Band gap, electron affinity and mean nearest-neighbour distance for a set of films with (110) faces that contain oxygen

We consider 19 films with (110) faces that contain oxygen. Their band gap, electron affinity and mean nearest-neighbour distance, given in the table, are results of PBEsol calculations carried out in the unnamed plane-wave code.

| crystal | crystal structure | film | band gap (eV) | electron affinity (eV) | mean nearest-neighbour distance (Å) |
|---|---|---|---|---|---|
| MgO(110) | – | 10 Å, Mg at the surface | 2.108 | 2.6 | 2.05 |
| SiO2(110) | rutile | 8.9 Å | 3.573 | 4.2 | 1.73 |
| ZnO(110) | P4_2/mnm | 17.6 Å | 0.883 | 5.1 | 1.92 |
| Ti3Pb2O8(110) | C2/m | 5.3 Å | 2.717 | 2.9 | 1.92 |
| ZnMoO4(110) | P2/c | 10.8 Å | 2.305 | 5.8 | 1.82 |
| HfSiO4(110) | I4_1/amd | 9.3 Å | 4.480 | 3.4 | 1.72 |
| Th5Si5S4O16(110) | – | 13 Å, S at the surface | 2.083 | 3.9 | 1.83 |
| MgSiO3(110) | Cmcm | 7.7 Å | 2.824 | 3.2 | 1.77 |
| Ca3CdO4(110) | P4/mmm | 11.9 Å | 1.889 | 2.3 | 2.33 |
| Sr2SnO4(110) | Cmce | 7.8 Å | 2.415 | 2.6 | 2.11 |
| SnSiO4(110) | C222_1 | 15.3 Å | 2.594 | 5.7 | 1.69 |
| Mg2V2O7(110) | C2/m | 10.1 Å | 2.823 | 4.6 | 1.77 |
| Mg2As2O7(110) | C2/m | 5.1 Å | 3.422 | 4.2 | 1.75 |
| Ba3ZnN2O(110) | P4/mmm | 8.6 Å | 0.439 | 2.0 | 2.25 |
| SnPbO3(110) | Cmcm | 6.2 Å | 1.606 | 3.9 | 2.07 |
| K2O(110) | antifluorite | 4.5 Å | 1.013 | 1.3 | 2.54 |
| TaCrO4(110) | I4_1md | 4.6 Å | 0.779 | 5.0 | 1.87 |
| MgZnO2(110) | P4/mmm | 17.0 Å | 1.350 | 3.2 | 2.11 |
| Zn2CuGeO4(110) | – | 8 Å, Ge at the surface | 0.394 | 4.8 | 1.89 |

Of the crystals in the table, K2O(110) has the largest mean nearest-neighbour distance, at 2.54 Å, and SnSiO4(110) the smallest, at 1.69 Å. A larger mean nearest-neighbour distance is generally accompanied by a smaller electron affinity in this table. The tendency does not hold in every case. Compare ZnO(110) and HfSiO4(110): the former has the larger mean nearest-neighbour distance (1.92 Å against 1.72 Å), but its electron affinity is larger (5.1 eV against 3.4 eV). Zn2CuGeO4(110) and MgSiO3(110) provide another counterexample. With 1.89 Å against 1.77 Å, Zn2CuGeO4(110) has the larger mean nearest-neighbour distance of the two, but its electron affinity, 4.8 eV, is larger than the value of 3.2 eV for MgSiO3(110).